Volume per atom and maximum zone-centre phonon frequency without LO shift of crystals that contain cadmium

This page collects the calculated volume per atom and maximum zone-centre phonon frequency without LO shift of 12 crystals that contain cadmium, obtained with SevenNet-0 in SevenNet 0.13.0. The mean atomic mass follows from the formula alone and was not calculated.

| crystal | mean atomic mass (u) | volume per atom (Å³) | max. phonon at Γ, no LO shift (cm⁻¹) |
|---|---|---|---|
| Ba4TlCdSn2 (R-3m) | 137.94 | 39.014 | 59.45 |
| CdCuW2O8 (P2) | 55.97 | 12.585 | 850.48 |
| Mg2CdCu (Heusler) | 56.14 | 18.300 | 207.90 |
| Cd2PbTe2Se (Cm) | 127.70 | 37.224 | 157.99 |
| Zn3CdO4 (Imm2) | 46.57 | 12.972 | 552.05 |
| CdSiCS (P3m1) | 46.14 | 16.005 | 673.16 |
| HfCdO3 (R-3) | 67.78 | 13.565 | 623.89 |
| Sc2Cd3O6 (R3m) | 47.56 | 14.862 | 527.45 |
| BaCdAsF (P4/nmm) | 85.92 | 24.242 | 249.27 |
| Sr2CdPdO4 (P4/mmm) | 57.26 | 18.581 | 667.53 |
| Li2CdSi (Heusler) | 38.59 | 15.871 | 309.69 |
| LaYCdO4 (I4mm) | 57.75 | 15.348 | 649.10 |

On the whole, the volume per atom is smaller where the maximum zone-centre phonon frequency without LO shift is higher. CdSiCS and Zn3CdO4 are an exception. With 673.16 cm⁻¹ against 552.05 cm⁻¹, CdSiCS has the higher maximum zone-centre phonon frequency without LO shift, yet its volume per atom of 16.005 Å³ is larger than the 12.972 Å³ of Zn3CdO4. Of all entries, CdCuW2O8 has the highest maximum zone-centre phonon frequency without LO shift (850.48 cm⁻¹) and Ba4TlCdSn2 the lowest maximum zone-centre phonon frequency without LO shift (59.45 cm⁻¹).